**Table of band gaps for crystals of space group I4_1/amd**

For 6 crystals of space group I4_1/amd, we calculated the band gaps with HSE06@PBE, using GPAW. The results are collected in the table. Before these calculations, the structures had been relaxed with another method, r2SCAN. Unlike the other columns, the mean atomic mass comes straight from the formula and not from the calculations.

| crystal | mean atomic mass (u) | band gap (eV) |
|---|---|---|
| LuPO4 | 44.99 | 8.0 |
| ZrSiO4 | 30.55 | 6.8 |
| SiGe2 | 57.78 | 1.0 |
| LiAlO2 | 16.48 | 8.1 |
| AuF | 107.98 | 1.3 |
| YPO4 | 30.65 | 8.0 |

The largest band gap in the table belongs to LiAlO2 and the smallest band gap to SiGe2. On the whole, the mean atomic mass falls as the band gap rises: where the band gap is larger, the mean atomic mass is mostly lower. Not every pair fits. Take LuPO4 (band gap 8.0 eV, mean atomic mass 44.99 u) and ZrSiO4 (band gap 6.8 eV, mean atomic mass 30.55 u): LuPO4 has the larger band gap, yet its mean atomic mass is higher.